Elastic constant C13 and longitudinal speed of sound of crystals of space group P4_2/mnm

The following table gives the elastic constant C13 and longitudinal speed of sound for 9 crystals of space group P4_2/mnm. The values are results of PET-OMat-S calculations run in UPET.

```
crystal	C13 (GPa)	longitudinal speed of sound (km/s)
ZnSe	37	4.01
Tl3Ru	51	3.05
In3Fe	60	4.07
ZnO	103	5.66
CaTa2O6	106	6.22
Ta2PdO6	143	5.80
Ta2PtO6	151	5.28
TiO2	152	9.29
SiO2	179	11.25
```

- The data suggest that longitudinal speed of sound and elastic constant C13 are linked, in the sense that a higher elastic constant C13 is mostly found together with a higher longitudinal speed of sound.
- The trend does not hold for all pairs. The longitudinal speed of sound of CaTa2O6 is higher than that of Ta2PtO6 (6.22 km/s against 5.28 km/s), but its elastic constant C13 is lower (106 GPa against 151 GPa).
- The crystals SiO2 and Tl3Ru mark the two ends of the range in longitudinal speed of sound, with 11.25 km/s and 3.05 km/s, respectively.